### Calculated mean nearest-neighbour distance and effective electron mass of crystals that contain gallium

We ran r2SCAN+rVV10 calculations in the unnamed code for 10 crystals that contain gallium. The table shows the resulting mean nearest-neighbour distance and effective electron mass. Whether every crystal here can be made is not clear from these calculations. Some are hypothetical.

```
crystal     structure  mean nearest-neighbour distance (Å)  electron mass (mₑ)
LaAl2GaO6          R3                               1.9533               0.395
GaInS2         P6_3mc                               2.4293               0.196
AlGa2SbAs2         Pm                               2.4772               0.080
LaYGa2O6        I-42m                               2.0422               0.737
AlGaAg2S4        Aem2                               2.2937               0.209
Ga2BrN          P-6m2                               2.2679               0.850
AlGa4In3P8         Pm                               2.3855               0.168
GaBP2           P-6m2                               2.0792               0.352
Ga4As3P          Amm2                               2.4015               0.085
Ga2NCl          P-6m2                               2.1959               0.630
```

Crystals with a larger mean nearest-neighbour distance mostly have a smaller effective electron mass. Ga2BrN and LaAl2GaO6 break the trend. With 2.2679 Å, the mean nearest-neighbour distance of Ga2BrN is larger than the 1.9533 Å of LaAl2GaO6. The effective electron mass of Ga2BrN is larger, though: 0.850 mₑ against 0.395 mₑ. For the 4 crystals that contain aluminium, the effective electron mass averages 0.213 mₑ. The remaining crystals average 0.475 mₑ.